Change in volume per atom and substitution energy for a set of point defects in crystals that contain tantalum

Here are calculated values for 9 point defects in crystals that contain tantalum, covering change in volume per atom and substitution energy, obtained with r2SCAN using the unnamed plane-wave code.

```
crystal	crystal structure	defect	change in volume (%)	substitution energy (eV)
TaNb2C3	Immm	Bi-doped, +2% biaxial strain in the (001) plane, cell of 30 atoms	1.37	7.475
HfTa4C5	R-3m	Ti-doped, cell of 40 atoms	-0.85	0.219
Ta6C2N	P312	Se-doped, cell of 27 atoms	4.31	4.351
TaAl4Ir5	P4/mmm	Nb-doped, cell of 40 atoms	0.04	0.031
TaWMo	I4mm	Ti-doped, cell of 27 atoms	-0.44	0.061
TaSnS2	P6_3/mmc	Se-doped, cell of 32 atoms	0.77	0.602
Ta2VO6	P4_2/mnm	S-doped, cell of 36 atoms	2.83	4.692
TaAl5Rh4	P4/mmm	Ge-doped, cell of 40 atoms	0.28	1.950
TaNbAl6	Cmmm	Hf-doped, −0.75% biaxial strain in the (010) plane, cell of 32 atoms	0.53	0.382
```

- Of all the entries, Bi-doped TaNb2C3 shows the highest substitution energy (7.475 eV) and Nb-doped TaAl4Ir5 the lowest (0.031 eV).
- On the whole, a higher substitution energy goes along with a larger change in volume per atom in this set.
- One pair that goes against the trend is Bi-doped TaNb2C3 and Se-doped Ta6C2N. The substitution energy is 7.475 eV for Bi-doped TaNb2C3 and 4.351 eV for Se-doped Ta6C2N, while the change in volume per atom is 1.37 % and 4.31 %, so the change in volume per atom of Bi-doped TaNb2C3 is smaller despite its higher substitution energy.
- For the 3 crystals that contain carbon, the mean substitution energy is 4.015 eV. The rest of the table averages 1.286 eV.